For 9 crystals that contain tantalum, the formation energy and elastic constant C33 come from calculations with PBEsol in Quantum ESPRESSO 7.5. The table collects them.

| crystal | formation energy (eV/atom) | C33 (GPa) |
|---|---|---|
| TaNb7 (I4/mmm) | -0.0054 | 270 |
| TaAlPb2O6 (P4/mmm) | -2.2840 | 301 |
| Rb2TaNbO6 (P4/mmm) | -2.6030 | 414 |
| K2TaNbO6 (P4/mmm) | -2.6818 | 437 |
| Na2TaNbO6 (P4/mmm) | -2.6255 | 458 |
| TaNbC (P3m1) | -0.6113 | 484 |
| HfTaC2 (P-3m1) | -0.4141 | 682 |
| TaMoC2 (P4/mmm) | -0.2969 | 744 |
| Ta2VN3 (R32) | -1.3555 | 877 |

The highest elastic constant C33 belongs to Ta2VN3, at 877 GPa. The lowest belongs to TaNb7, at 270 GPa. The formation energy does not follow the elastic constant C33 in any clear way here. Of the crystals in the table, 5 contain niobium. They average 413 GPa in elastic constant C33. The remaining crystals average 651 GPa. Consider the series Na2TaNbO6 458 GPa, K2TaNbO6 437 GPa, Rb2TaNbO6 414 GPa. One element moves down its group, and the elastic constant C33 goes down each time. Not every crystal here is known to exist. Some are only hypothetical, and the calculations cannot tell which can be made.